## A table of band gap and volume per atom for crystals that contain sulfur

The table gives calculated band gap and volume per atom for 8 crystals that contain sulfur. The calculations were done in SIESTA at the RPBE level. The mean atomic mass column is simply worked out from each formula.

```
crystal     structure  mean atomic mass (u)  band gap (eV)  volume per atom (Å³)
Cs3SF           Pm-3m                 89.96          1.951                39.526
Cs6TeSF2        Fm-3m                 99.51          1.778                41.937
MgIn2S4        spinel                 54.60          1.654                24.132
Zn2Hg2SeS3         Pm                 88.39          0.414                24.890
PdS            P4_2/m                 69.24          0.000                18.267
Au2S3            Fdd2                 98.02          0.000                22.575
Ni3Sn2S2         R-3m                 68.23          0.000                17.582
YPbPS          P4/mmm                 89.78          0.000                25.501
```

When we compare the band gap with the volume per atom, we see that a larger band gap usually comes with a larger volume per atom. One case that goes against this is MgIn2S4 compared with YPbPS. With a band gap of 1.654 eV against 0.000 eV, MgIn2S4 has the larger band gap, but its volume per atom of 24.132 Å³ is smaller than the 25.501 Å³ of YPbPS. Looking at the volume per atom, the two ends are Cs6TeSF2 (41.937 Å³) and Ni3Sn2S2 (17.582 Å³).